A comparison of outward shift of the neighbours, maximum shift of a host atom and density of states near the Fermi level for point defects in crystals that contain carbon

Using PBE in GPAW, the outward shift of the neighbours, maximum shift of a host atom and density of states near the Fermi level were calculated for 10 point defects in crystals that contain carbon, and these values make up the table below.

| crystal | crystal structure | defect | mean outward shift of neighbours (Å) | max. shift of a host atom (Å) | DOS within 0.4 eV of the Fermi level (states/eV per atom) |
|---|---|---|---|---|---|
| Ti2SnC | P6_3/mmc | Ti-on-Sn antisite, cell of 32 atoms | 0.0 | 0.0 | 0.575 |
| Ta2VC3 | P-3m1 | Ta-on-V antisite, cell of 24 atoms | 0.0 | 0.0 | 0.390 |
| Si4Ge3C | P-43m | Si-on-Ge antisite, cell of 32 atoms | 0.0 | 0.0 | 0.093 |
| Hf2TiC3 | P-3m1 | Ti-on-Hf antisite, cell of 24 atoms | 0.0 | 0.0 | 0.156 |
| Si4GeSnC4 | P3m1 | Ge-on-Si antisite (site 2 of 4), cell of 30 atoms | 0.1 | 0.1 | 0.135 |
| Ti4InSbC2 | P-6m2 | Ti vacancy (site 2 of 2), cell of 31 atoms | 0.1 | 0.1 | 0.550 |
| HfTa3WC5 | R3m | C vacancy (site 3 of 5), cell of 29 atoms | 0.1 | 0.1 | 0.320 |
| Si2GeC | P3m1 | Ge-on-C antisite, cell of 36 atoms | 0.3 | 0.3 | 0.208 |
| Si3GeSnC3 | P3m1 | C vacancy (next to 3 Si and 1 Sn), cell of 31 atoms | -0.1 | 0.4 | 0.199 |
| Ge3C | P3m1 | Ge-on-C antisite (site 1 of 2), cell of 32 atoms | 0.3 | 0.5 | 0.140 |

In this table, the maximum shift of a host atom and the density of states near the Fermi level do not seem to be related in any clear way. Taking only the 5 crystals that contain germanium, the mean density of states near the Fermi level is 0.155 states/eV per atom, while for the remaining crystals it is 0.398 states/eV per atom.